Crystals that contain sulfur: effective electron mass, minimum direct gap and effective hole mass

The table below lists effective electron mass, minimum direct gap and effective hole mass for 14 crystals that contain sulfur. All values were calculated with LDA in FLEUR. I took structures that had already been relaxed with PBE+D3(BJ).

<table>
<tr><th>crystal</th><th>electron mass (mₑ)</th><th>minimum direct gap (eV)</th><th>hole mass (mₑ)</th></tr>
<tr><td>SiS2 (Ibam)</td><td>0.867</td><td>2.80</td><td>1.449</td></tr>
<tr><td>Bi2SI2O (P-4m2)</td><td>0.193</td><td>1.47</td><td>0.871</td></tr>
<tr><td>HgS (P3_221)</td><td>0.854</td><td>1.12</td><td>0.847</td></tr>
<tr><td>MoSeS (R3m)</td><td>0.576</td><td>1.67</td><td>0.761</td></tr>
<tr><td>MoS2 (P6_3/mmc)</td><td>0.558</td><td>1.70</td><td>0.698</td></tr>
<tr><td>ZrSnS4 (P-3m1)</td><td>0.457</td><td>1.38</td><td>0.644</td></tr>
<tr><td>InSbS3 (R3m)</td><td>0.264</td><td>0.77</td><td>0.643</td></tr>
<tr><td>WS2 (P6_3/mmc)</td><td>0.483</td><td>1.81</td><td>0.629</td></tr>
<tr><td>WS2 (R3m)</td><td>0.512</td><td>1.91</td><td>0.619</td></tr>
<tr><td>ZrS2 (CdI2 type)</td><td>0.519</td><td>1.30</td><td>0.583</td></tr>
<tr><td>Sn3SeS5 (P3m1)</td><td>0.344</td><td>1.00</td><td>0.540</td></tr>
<tr><td>GaInS2 (P6_3mc)</td><td>0.138</td><td>0.75</td><td>0.255</td></tr>
<tr><td>GaIn3Se2S2 (P3m1)</td><td>0.111</td><td>0.37</td><td>0.237</td></tr>
<tr><td>In2SeS (P6_3mc)</td><td>0.080</td><td>0.36</td><td>0.139</td></tr>
</table>

The largest effective hole mass belongs to SiS2, with 1.449 mₑ. The smallest belongs to In2SeS, with 0.139 mₑ. Crystals with a larger effective hole mass mostly have a larger effective electron mass as well. It is a tendency, not a strict rule. Against this, Bi2SI2O has a larger effective hole mass than ZrS2 (0.871 mₑ against 0.583 mₑ). Its effective electron mass, 0.193 mₑ, is smaller than that of ZrS2, 0.519 mₑ.